For 9 crystals that contain oxygen, the band gaps were calculated at the mBJ level in VASP 6.6.1. The results are tabulated below. All calculations used structures previously relaxed at the r2SCAN level. The mean atomic mass listed was obtained from the formula of each crystal.

<table>
<tr><th>crystal</th><th>mean atomic mass (u)</th><th>band gap (eV)</th></tr>
<tr><td>Li3PO4 (Pnma)</td><td>14.47</td><td>9.00</td></tr>
<tr><td>Na6AsPO8 (P23)</td><td>23.24</td><td>7.12</td></tr>
<tr><td>CaLa2TiO6 (R-3)</td><td>46.18</td><td>4.05</td></tr>
<tr><td>Hf2TiVO8 (Cm)</td><td>48.65</td><td>2.52</td></tr>
<tr><td>BaLiLaTeO6 (F-43m)</td><td>50.68</td><td>3.19</td></tr>
<tr><td>Ba2ScNbO6 (P4/mmm)</td><td>50.85</td><td>1.33</td></tr>
<tr><td>Hf2SiSnO8 (Cmmm)</td><td>52.65</td><td>3.70</td></tr>
<tr><td>LiAg7O4 (R-3m)</td><td>68.84</td><td>0.89</td></tr>
<tr><td>ZrSnPb2O6 (Pmm2)</td><td>72.03</td><td>3.67</td></tr>
</table>

In most cases, the crystals with the larger band gap showed the lower mean atomic mass. The trend did not hold for Hf2SiSnO8 compared with Hf2TiVO8. Although Hf2SiSnO8 had the larger band gap (3.70 eV versus 2.52 eV), its mean atomic mass (52.65 u) was higher than that of Hf2TiVO8 (48.65 u). The largest band gap in the table belonged to Li3PO4, at 9.00 eV, and the smallest to LiAg7O4, at 0.89 eV.